Calculations with SevenNet-0+D3(BJ), performed in SevenNet, provide the elastic constants C12 of 18 crystals that contain lithium, which are shown in the table. The column for mean atomic mass comes from the chemical formula alone and not from the calculations.

| crystal | mean atomic mass (u) | C12 (GPa) |
|---|---|---|
| LiTaO2 (P6_3/mmc) | 55 | 209.4 |
| NaLiBi2O6 (R32) | 54 | 80.5 |
| LiBiO3 (R-3c) | 53 | 78.1 |
| LiBiO3 (R-3) | 53 | 73.6 |
| LiSn2BiO6 (P4/mmm) | 55 | 72.0 |
| LiBS2 (I-42d) | 20 | 60.8 |
| LiInO2 (P4/nmm) | 38 | 58.8 |
| KLiTaNbS6 (R3) | 51 | 52.7 |
| BaLiF3 (cubic perovskite) | 40 | 41.8 |
| KLiNb2O6 (R3) | 33 | 40.9 |
| Li6PIO5 (F-43m) | 22 | 40.7 |
| NaLi7F8 (Fm-3m) | 14 | 37.4 |
| BaLiH3 (cubic perovskite) | 29 | 25.3 |
| BaLiCl3 (cubic perovskite) | 50 | 24.9 |
| Li2GePbTe4 (I-4) | 101 | 24.6 |
| Li3PSe4 (I-42m) | 46 | 24.2 |
| KNa4LiSb2 (R-3m) | 48 | 18.2 |
| SrLi3InTe4 (P-43m) | 82 | 18.1 |

Sorting the crystals by mean atomic mass reveals no consistent pattern in their elastic constant C12. Although LiTaO2 and NaLiBi2O6 are almost equal in mean atomic mass, at 55 u and 54 u, their elastic constant C12 differs markedly: 209.4 GPa against 80.5 GPa.